# Elastic constant C12 and mean nearest-neighbour distance of crystals that contain gadolinium

The table below holds elastic constant C12 and mean nearest-neighbour distance for 12 crystals that contain gadolinium. All values were calculated with PET-OMat-S using UPET.

```
crystal,C12 (GPa),mean nearest-neighbour distance (Å)
GdB3C3 (R3m),174.5,1.6629
Gd2O3 (P-3m1),136.9,2.3255
GdMg2Pt9 (R-3m),128.3,2.7556
GdNi2Si3 (P6/mmm),108.0,2.5007
GdZnHgPt (F-43m),77.7,2.9904
KGdRu2S6 (P4/mmm),67.1,2.4902
GdHgPb (P6_3/mmc),61.1,3.1520
KGdIr2Se6 (P4/mmm),56.8,2.6578
GdNiSi (P4/nmm),29.3,2.5696
LiGd2ZnIn2 (P-6m2),27.8,2.9624
Ca3Gd2Mg3 (R-3m),20.8,3.2492
NaGdInHg (P4/nmm),15.9,3.2159
```

Crystals with a higher elastic constant C12 mostly have a smaller mean nearest-neighbour distance. Counterexample: elastic constant C12 of GdZnHgPt is higher than that of GdNiSi (77.7 GPa, 29.3 GPa), yet the mean nearest-neighbour distance of GdZnHgPt is larger (2.9904 Å, 2.5696 Å). The highest elastic constant C12 belongs to GdB3C3 (174.5 GPa) and the lowest to NaGdInHg (15.9 GPa).